This entry collects mean nearest-neighbour distances of 6 crystals of the CsCl type that contain cobalt. We calculated everything with SevenNet-l3i5, using SevenNet. Mean atomic mass is worked out from the formula, not computed in the runs.

\begin{tabular}{lrr}
\hline
crystal & mean nearest-neighbour distance (Å) & mean atomic mass (u) \\
\hline
CoSn & 2.73 & 88.82 \\
AlCo & 2.47 & 42.96 \\
TiCo & 2.58 & 53.40 \\
CoSi & 2.41 & 43.51 \\
CoGe & 2.52 & 65.78 \\
CoRu & 2.49 & 80.00 \\
\hline
\end{tabular}

On the whole, crystals with a higher mean atomic mass also have a larger mean nearest-neighbour distance, though not every pair follows this. Not every pair follows it. For CoRu the mean atomic mass is 80.00 u and for TiCo it is 53.40 u, but the mean nearest-neighbour distance of CoRu (2.49 Å) is smaller than that of TiCo (2.58 Å).